The table lists the volume per atom and density of 16 crystals of space group P3m1, calculated with PBE in VASP. The mean atomic mass in the table follows from the formula rather than from the calculations.

| crystal | volume per atom (Å³) | density (g/cm³) | mean atomic mass (u) |
|---|---|---|---|
| B5SbN6 | 7.41 | 4.86 | 21.65 |
| LaScAl2O6 | 11.55 | 4.80 | 33.38 |
| TiNb3Si2C6 | 12.84 | 4.90 | 37.90 |
| Sc3In3B2N8 | 13.15 | 4.84 | 38.31 |
| MnZnSO | 16.76 | 4.17 | 42.09 |
| MgCd2O3 | 15.43 | 5.33 | 49.52 |
| AlAgS2 | 18.65 | 4.43 | 49.74 |
| TaNb3V2N6 | 10.23 | 8.73 | 53.80 |
| Li3Ag3AsN | 15.35 | 5.86 | 54.17 |
| ZrRuMo4N6 | 10.42 | 8.76 | 55.01 |
| La3TiO6 | 14.99 | 6.21 | 56.06 |
| Cu3Se2S | 19.22 | 5.48 | 63.44 |
| In3AsP2 | 27.49 | 4.85 | 80.22 |
| ZnCd2HgSe2S2 | 26.58 | 5.57 | 89.11 |
| PdPtPI | 20.33 | 9.38 | 114.84 |
| Nb3W2Mo | 16.90 | 12.16 | 123.72 |

Of all entries, In3AsP2 has the largest volume per atom, at 27.49 Å³, and B5SbN6 the smallest volume per atom, at 7.41 Å³. When we move to crystals whose volume per atom is larger, the mean atomic mass mostly becomes higher too. Compare MnZnSO with ZrRuMo4N6: the volume per atom is 16.76 Å³ for MnZnSO and 10.42 Å³ for ZrRuMo4N6, while the mean atomic mass is 42.09 u and 55.01 u. So the crystal with the larger volume per atom here has the lower mean atomic mass. With 16.76 Å³ and 16.90 Å³, MnZnSO and Nb3W2Mo almost match in volume per atom, yet they reach a mean atomic mass of 42.09 u and 123.72 u. Crystals that contain nitrogen, 5 in this table, reach a mean volume per atom of 11.31 Å³, while the others average 18.25 Å³.